The 11 crystals of space group P4/mmm in the table below are compared by their Young's modulus, elastic constant C33 and elastic constant C11. Every entry is a calculated value, obtained with revPBE as implemented in SIESTA.

| crystal | Young's modulus (GPa) | C33 (GPa) | C11 (GPa) |
|---|---|---|---|
| Al2Ru | 180.77 | 312 | 240 |
| Al2Pt | 119.41 | 166 | 217 |
| CsHg4As3 | 21.97 | 17 | 52 |
| ZrHfN2 | 361.49 | 514 | 429 |
| NbSF2 | 115.62 | 321 | 236 |
| CrWO6 | 286.05 | 522 | 525 |
| TiWC2 | 523.52 | 729 | 576 |
| Al2Ir | 183.48 | 382 | 284 |
| Ba2TiPbO6 | 190.14 | 210 | 218 |
| Al2Rh | 160.03 | 303 | 238 |
| ReWO6 | 320.29 | 623 | 634 |

As a rule, though not without exceptions, the elastic constant C33 rises with the elastic constant C11. One departure from the rule concerns Al2Ru and NbSF2. Although Al2Ru has the higher elastic constant C11 (240 GPa, compared with 236 GPa), its elastic constant C33 of 312 GPa is lower than the 321 GPa of NbSF2. For the 3 members of the table that contain tungsten, the mean elastic constant C33 comes to 625 GPa. The other crystals reach a mean of 278 GPa. The spread in elastic constant C33 is bounded by CsHg4As3, at 17 GPa, and TiWC2, at 729 GPa.